The table gives mean nearest-neighbour distance and formation energy for 10 crystals that contain copper, calculated with LDA in CP2K. The mean atomic mass column follows directly from each formula.

| crystal | structure | mean atomic mass (u) | mean nearest-neighbour distance (Å) | formation energy (eV/atom) |
|---|---|---|---|---|
| InCuAgSn | Pm | 101.2 | 2.6799 | 0.04 |
| AlTlCu | Fmmm | 98.3 | 2.6405 | 0.12 |
| TiCu | WC type | 55.7 | 2.6191 | 0.07 |
| Cu2HgSnTe4 | I-42m | 119.6 | 2.6061 | −0.11 |
| CuCl2 | fluorite | 44.8 | 2.5903 | −0.30 |
| In5CuSe8 | P-42m | 90.7 | 2.5139 | −0.48 |
| CuS | P6_3/mmc | 47.8 | 2.1621 | −0.36 |
| CuS2 | Pa-3 | 42.6 | 2.1479 | −0.35 |
| Mg2ZnCuO4 | P4/mmm | 30.2 | 2.0947 | −2.00 |
| Sc2InCu3O6 | C2/m | 40.9 | 1.8870 | −2.16 |

Formation energy ranges from −2.16 eV/atom for Sc2InCu3O6 to 0.12 eV/atom for AlTlCu. As a rule, though not in every case, the crystals with a higher formation energy also have a larger mean nearest-neighbour distance. An exception is CuS2. Its formation energy, −0.35 eV/atom, is higher than that of In5CuSe8, −0.48 eV/atom, but its mean nearest-neighbour distance, 2.1479 Å, is smaller than the 2.5139 Å of In5CuSe8.